On the formation energy, lattice parameter a and maximum zone-centre phonon frequency without LO shift of crystals of space group I-42d

Using UPET with PET-OMAD-S+D3(BJ), we computed formation energy, lattice parameter a and maximum zone-centre phonon frequency without LO shift for 9 crystals of space group I-42d. The values follow.

```
crystal,formation energy (eV/atom),a (Å),"max. phonon at Γ, no LO shift (cm⁻¹)"
Hf2SiN4,-1.5899,7.1552,856.8
Zr2SiN4,-1.5127,7.1928,850.1
MgSiN2,-1.3765,4.6013,872.9
MgGeN2,-0.7718,4.6710,745.2
MgSnN2,-0.5374,4.7959,648.5
ZnGeP2,-0.1747,5.3758,399.9
ZnGeAs2,-0.0731,5.6023,277.4
GaAlSb2,-0.0456,6.0633,328.9
InAuTe2,-0.0370,6.3646,172.9
```

Where the maximum zone-centre phonon frequency without LO shift is higher, the formation energy is usually lower. This does not hold for MgSiN2 and Hf2SiN4. Although MgSiN2 has the higher maximum zone-centre phonon frequency without LO shift (872.9 cm⁻¹ against 856.8 cm⁻¹), its formation energy of -1.3765 eV/atom is higher than the -1.5899 eV/atom of Hf2SiN4. With -0.0370 eV/atom, InAuTe2 tops the table in formation energy. At the bottom is Hf2SiN4, with -1.5899 eV/atom. The formation energy grows steadily down the group (MgSiN2 -1.3765 eV/atom, MgGeN2 -0.7718 eV/atom, MgSnN2 -0.5374 eV/atom).